Calculated values of the Poisson's ratio, formation energy, entropy at 298 K and bulk modulus are reported here for 14 crystals of space group C2/m. All calculations used PBEsol as implemented in VASP 6.6.1.

```
crystal	Poisson's ratio	formation energy (eV/atom)	entropy at 298 K (J/(K·mol of atoms))	bulk modulus (GPa)
Sc2O3	0.3350	-3.6078	17.6	155.54
Sc2GaCu3O6	0.3572	-2.0658	22.4	152.00
Ga2O3	0.3123	-1.9666	18.0	169.33
Cs2KLa3S6	0.2730	-1.9004	38.7	40.46
ScAlN2	0.3055	-1.6300	13.4	183.90
YIn2Cu3O6	0.3816	-1.5865	25.0	129.46
Ca6AsP2I3	0.2410	-1.5050	37.4	35.72
AlIn2Cu3O6	0.3505	-1.4831	21.8	149.24
K3LaY2Te6	0.2525	-1.4083	45.1	28.86
Na3ScIn2S6	0.2542	-1.1793	31.4	52.31
Ba3SrLi4P4	0.2045	-0.9584	32.0	43.95
NbSb2	0.2151	-0.3288	34.3	108.65
TaSb2	0.2169	-0.1971	36.5	113.74
WAs2	0.2578	-0.1184	31.5	164.74
```

The Poisson's ratio ranges from 0.2045 for Ba3SrLi4P4 to 0.3816 for YIn2Cu3O6. Crystals with a higher formation energy tend to have a lower Poisson's ratio.

The tendency does not hold for AlIn2Cu3O6 compared with Cs2KLa3S6. Although the formation energy of AlIn2Cu3O6 is higher, -1.4831 eV/atom as opposed to -1.9004 eV/atom, its Poisson's ratio of 0.3505 is higher than the 0.2730 of Cs2KLa3S6. Ca6AsP2I3 and AlIn2Cu3O6 have nearly the same formation energy (-1.5050 eV/atom and -1.4831 eV/atom) but clearly different values of Poisson's ratio (0.2410 and 0.3505). The 3 crystals that contain copper have a mean Poisson's ratio of 0.3631, compared with 0.2607 for the rest.